### The minimum direct gaps of crystals of space group Pnma

Listed below are the minimum direct gaps of 7 crystals of space group Pnma, as calculated in Quantum ESPRESSO with HSE06. The crystal structures used in these calculations had previously been relaxed with PBEsol. Whereas the other quantities were calculated, the mean atomic mass is fixed by the chemical formula.

```
crystal	minimum direct gap (eV)	mean atomic mass (u)
CsI3	2.75	128.4
BaCl2	6.27	69.4
Sr2Si	0.75	67.8
BaH2	4.38	46.4
ZrO2	5.98	41.1
CaTiO3	3.97	27.2
CaH2	4.91	14.0
```

There is no evident relation in this table between the mean atomic mass of a crystal and its minimum direct gap. Among these crystals, the minimum direct gap is largest for BaCl2 (6.27 eV) and smallest for Sr2Si (0.75 eV).